### Values of mean nearest-neighbour distance and Fermi velocity for crystals that contain aluminium

Below are 19 crystals that contain aluminium with their mean nearest-neighbour distance and Fermi velocity. All values were calculated with PBEsol using VASP 6.6.1.

| crystal | structure | mean nearest-neighbour distance (Å) | mean Fermi velocity (×10⁵ m/s) |
|---|---|---|---|
| TiAlN2 | P3m1 | 1.922 | 1.9 |
| Nb2AlN | R-3m | 2.346 | 2.6 |
| AlCoRu | half-Heusler | 2.447 | 2.4 |
| AlInP2 | P-6m2 | 2.454 | 3.7 |
| AlCoNiRe | P4mm | 2.488 | 2.7 |
| AlCoAg | R3m | 2.496 | 3.2 |
| AlCoNiIr | Pmmm | 2.559 | 2.5 |
| AlCuAg | R3m | 2.586 | 9.0 |
| Al3Ru | P4/mmm | 2.634 | 7.2 |
| NbAl2Ni | I4/mmm | 2.646 | 2.8 |
| TaAlW | P-6m2 | 2.673 | 4.9 |
| TiAlPtW | P4mm | 2.676 | 3.5 |
| AlCuAg2 | P4/mmm | 2.729 | 11.0 |
| SrAlSi | P-6m2 | 2.759 | 5.8 |
| ZnAl2 | P-3m1 | 2.792 | 12.8 |
| AlAu | Fd-3m | 2.794 | 8.0 |
| Li2AlIn | Heusler | 2.795 | 11.3 |
| AlSb | I4_1/amd | 2.869 | 10.6 |
| AlCd | Fd-3m | 2.950 | 12.6 |

- Among these, ZnAl2 has the highest Fermi velocity (12.8 ×10⁵ m/s) and TiAlN2 has the lowest Fermi velocity (1.9 ×10⁵ m/s).
- On the whole, a higher Fermi velocity goes along with a larger mean nearest-neighbour distance in this table.
- AlCuAg and TiAlPtW go against the trend. With 9.0 ×10⁵ m/s against 3.5 ×10⁵ m/s, AlCuAg has the higher Fermi velocity, yet its mean nearest-neighbour distance of 2.586 Å is smaller than the 2.676 Å of TiAlPtW.
- The mean Fermi velocity is 2.7 ×10⁵ m/s across the 4 crystals that contain cobalt, compared with 7.2 ×10⁵ m/s across the others.